### Computed mean nearest-neighbour distance and bulk modulus of crystals of space group Pm-3m

The table lists 9 crystals of space group Pm-3m. For each, the mean nearest-neighbour distance and bulk modulus come from PBEsol calculations run in GPAW 26.7.0.

```
crystal   mean nearest-neighbour distance (Å)  bulk modulus (GPa)
LuB6                                     1.81                 179
Ta3VC4                                   2.19                 335
Nb4C3N                                   2.21                 326
GaAl3As4                                 2.64                  88
Li3TlSe3                                 2.75                  40
Mg8SiSn3                                 2.83                  47
Sn3PbSe4                                 2.99                  58
Ge3SnTe4                                 3.00                  55
Cd3PbTe4                                 3.05                  53
```

The mean nearest-neighbour distance and the bulk modulus mostly run opposite: where the mean nearest-neighbour distance is larger, the bulk modulus tends to be lower. Compare Ge3SnTe4 with Li3TlSe3: mean nearest-neighbour distance 3.00 Å against 2.75 Å, bulk modulus 55 GPa against 40 GPa. The mean nearest-neighbour distance of Ge3SnTe4 is larger, and still its bulk modulus is higher. Cd3PbTe4 has the largest mean nearest-neighbour distance in the table (3.05 Å). The smallest mean nearest-neighbour distance belongs to LuB6 (1.81 Å).